We calculated the band gap, formation energy, effective electron mass and effective hole mass of 19 crystals of four elements with PBEsol. The calculations were run in VASP 6.6.1, and the results are collected in the table below.

```
crystal              band gap (eV)  formation energy (eV/atom)  electron mass (mₑ)  hole mass (mₑ)
MgSc2GeO6 (P2_1/c)           4.385                     -2.9251                 1.6             1.3
HfSiSn2O8 (R3m)              2.837                     -2.1468                 0.7             3.2
LaIn2SbO6 (R32)              1.268                     -1.9140                 0.6             1.5
Mg2Be4P3N (Cm)               0.553                     -0.5077                 0.5             0.4
YAl2InN4 (R3m)               1.150                     -0.9221                 0.5             0.7
Sr3Si6N2O12 (P-3)            4.490                     -2.7618                 0.5             2.0
HfSi2SnO8 (I-4m2)            2.871                     -2.7624                 0.4             2.2
ScAgGe2O6 (R-3)              1.805                     -1.8562                 0.4             1.9
TaNbAs2O10 (Pm)              0.655                     -1.8852                 0.4             1.9
Li2SnS2O (P1)                1.559                     -1.1965                 0.4             1.2
Mg3Be3Cd2S8 (Cmm2)           2.790                     -1.0287                 0.3             0.6
Sr6GeCO2 (Imm2)              0.672                     -1.1064                 0.2             0.5
Y2In3BN6 (Cm)                0.542                     -0.4977                 0.2             1.1
CsNaPb2Br6 (P4/mmm)          1.472                     -1.2387                 0.2             0.1
KLiMgTe2 (I-4m2)             2.149                     -1.0062                 0.2             0.7
Ca2GaAgTe4 (I-42m)           1.185                     -0.7219                 0.2             1.5
BeCd5SeS5 (Cm)               1.169                     -0.6310                 0.1             0.4
Al3Ga2As4P (I-4m2)           1.121                     -0.4053                 0.1             0.2
MgZn2Cd2Te5 (Imm2)           1.058                     -0.4626                 0.1             0.2
```

The effective hole mass ranges from 0.1 mₑ for CsNaPb2Br6 to 3.2 mₑ for HfSiSn2O8. The formation energy and the effective hole mass tend to run in opposite directions here. Where the formation energy is higher, the effective hole mass is mostly smaller. Y2In3BN6 and CsNaPb2Br6 show an exception. The formation energy is higher for Y2In3BN6 (-0.4977 eV/atom, against -1.2387 eV/atom for CsNaPb2Br6), yet the effective hole mass of Y2In3BN6 is larger: 1.1 mₑ against 0.1 mₑ. Averaged over the 3 crystals that contain silicon, the effective hole mass is 2.5 mₑ, compared with 0.9 mₑ for the rest.